### Crystals of space group P4/mmm: elastic constant C44 and bulk modulus

For 7 crystals of space group P4/mmm, the elastic constant C44 and bulk modulus were calculated with SevenNet-0 in SevenNet and are given below.

\begin{tabular}{lrr}
\hline
crystal & C44 (GPa) & bulk modulus (GPa) \\
\hline
Ti2CN & 135.4 & 266.30 \\
Hf2CN & 107.0 & 255.76 \\
Zr2CN & 103.4 & 239.79 \\
TaNbCo6 & 81.1 & 225.27 \\
Zr2SN & 31.4 & 190.91 \\
FePbCO2 & 42.3 & 92.13 \\
NaCaO2 & 24.8 & 71.72 \\
\hline
\end{tabular}

Across the table, bulk modulus and elastic constant C44 largely rise together. Zr2SN has a higher bulk modulus than FePbCO2, 190.91 GPa against 92.13 GPa, but a lower elastic constant C44, 31.4 GPa against 42.3 GPa. This runs against the trend. Splitting the table into the 4 crystals that contain carbon and the rest gives mean elastic constants C44 of 97.0 GPa and 45.8 GPa.